Crystals that contain rubidium compared by mean nearest-neighbour distance and density

For 7 crystals that contain rubidium, the mean nearest-neighbour distance and density below were calculated with SevenNet-l3i5+D3(BJ) in SevenNet.

| crystal | structure | mean nearest-neighbour distance (Å) | density (g/cm³) |
|---|---|---|---|
| RbLaO2 | R-3m | 2.5894 | 5.442 |
| Rb2PdBr6 | Fm-3m | 2.7626 | 4.483 |
| Rb2PtC2 | P-3m1 | 2.1635 | 4.963 |
| RbKO | P4/nmm | 2.5734 | 3.205 |
| RbNbO3 | P4mm | 2.1108 | 4.498 |
| RbScO2 | R-3m | 2.3335 | 4.596 |
| RbYO2 | R-3m | 2.4693 | 4.992 |

No clear link between density and mean nearest-neighbour distance appears in these data. The density of Rb2PdBr6, 4.483 g/cm³, is close to that of RbNbO3, 4.498 g/cm³. The mean nearest-neighbour distance is not: 2.7626 Å for Rb2PdBr6, 2.1108 Å for RbNbO3.

The mean nearest-neighbour distance grows at every step along RbScO2 2.3335 Å, RbYO2 2.4693 Å, RbLaO2 2.5894 Å, where one element moves down its group. The mean nearest-neighbour distance ranges from 2.1108 Å for RbNbO3 to 2.7626 Å for Rb2PdBr6.